**Longitudinal speed of sound, bulk modulus and transverse speed of sound of crystals of space group Pmmm, a worked exercise**

The table below lists the longitudinal speed of sound, bulk modulus and transverse speed of sound of 10 crystals of space group Pmmm, all calculated with r2SCAN in the unnamed plane-wave code.

| crystal | longitudinal speed of sound (km/s) | bulk modulus (GPa) | transverse speed of sound (km/s) |
|---|---|---|---|
| Nb3AgPtW3 | 4.701 | 234.8 | 2.02 |
| Sc3AlN4 | 10.248 | 222.1 | 6.28 |
| Sc3GaN4 | 9.089 | 214.8 | 5.42 |
| Sc2AlInN4 | 8.727 | 213.5 | 5.26 |
| Al4NiPt2Ru | 5.402 | 203.1 | 2.64 |
| MnAlNiRh | 6.129 | 178.7 | 3.32 |
| MnGaNiRh | 5.329 | 177.2 | 2.59 |
| MnInNiRh | 5.027 | 157.0 | 2.53 |
| HfVSi2 | 5.423 | 145.5 | 2.87 |
| TiTaAl2 | 5.893 | 143.9 | 3.33 |

As a general tendency, where the transverse speed of sound is higher, the longitudinal speed of sound is higher too. This does not hold for every pair. Although the transverse speed of sound of TiTaAl2 (3.33 km/s) is higher than that of MnAlNiRh (3.32 km/s), the longitudinal speed of sound of TiTaAl2 is lower: 5.893 km/s against 6.129 km/s. Taking the 3 crystals that contain scandium on their own, we find a mean transverse speed of sound of 5.65 km/s. For the remainder the mean is 2.76 km/s. Consider the crystals that differ only in one element taken from the same group: MnAlNiRh 3.32 km/s, MnGaNiRh 2.59 km/s, MnInNiRh 2.53 km/s. The transverse speed of sound drops at each step down the group.

It should be borne in mind that such calculations cannot tell us whether every one of these crystals can be made. Some exist only on paper.